I ran r2SCAN calculations in the unnamed plane-wave code for 16 films that contain oxygen, and the table collects the resulting band gap, ionisation energy and surface energy.

| crystal | crystal structure | film | band gap (eV) | ionisation energy (eV) | surface energy (J/m²) |
|---|---|---|---|---|---|
| Cs2O(11-20) | R-3m | 6.2 Å | 1.120 | 2.31 | 0.2 |
| Sr2Ca2BiSbO(100) | I4mm | 9.5 Å | 0.272 | 2.70 | 0.9 |
| NaHO(010) | P2_1/m | 15.2 Å | 3.107 | 4.20 | 0.5 |
| GaBiO3(001) | Pcca | 14.9 Å | 2.295 | 4.84 | 1.4 |
| V2Mn2O7(010) | C2/m | 4.3 Å | 0.973 | 4.93 | 0.8 |
| Mg2ZnO3(11-20) | P-3m1 | 9.0 Å | 1.988 | 4.94 | 2.2 |
| CaSnO3(10-11) | R-3 | 18.2 Å | 2.772 | 5.22 | 1.5 |
| KSrCO3F(11-20) | P-6m2 | 10.5 Å | 4.298 | 5.71 | 0.5 |
| Ca2SnO4(100) | Pbam | 11.5 Å | 2.232 | 5.79 | 1.7 |
| KClO3(010) | P2_1/m | 8.4 Å | 5.648 | 6.86 | 0.2 |
| YNbO4(100) | P2_1 | 10.2 Å | 3.251 | 7.06 | 1.1 |
| CaLi2SiO4(100) | I-42m | 12.6 Å | 4.412 | 7.13 | 1.2 |
| Al2O3(11-20) | R-3 | 4.8 Å | 4.184 | 7.23 | 1.7 |
| MgTiO3(11-20) | R3c | 7.6 Å | 3.451 | 7.26 | 1.6 |
| TiO2(001) | P2_1/c | 5.0 Å | 3.238 | 7.81 | 0.8 |
| HfSiO4(110) | I4_1/amd | 11.7 Å | 5.167 | 8.23 | 1.5 |

Of all the crystals in the table, KClO3(010) has the largest band gap, 5.648 eV. The smallest band gap, 0.272 eV, belongs to Sr2Ca2BiSbO(100). The band gap and the ionisation energy largely move in step: the larger the one, the higher the other, as a rule. KClO3(010) and TiO2(001) break the pattern. With 5.648 eV, KClO3(010) has the larger band gap (against 3.238 eV for TiO2(001)), while its ionisation energy of 6.86 eV is lower than the 7.81 eV of TiO2(001). A second exception involves NaHO(010) and Mg2ZnO3(11-20): NaHO(010) has the larger band gap (3.107 eV against 1.988 eV), yet its ionisation energy of 4.20 eV is lower than the 4.94 eV of Mg2ZnO3(11-20).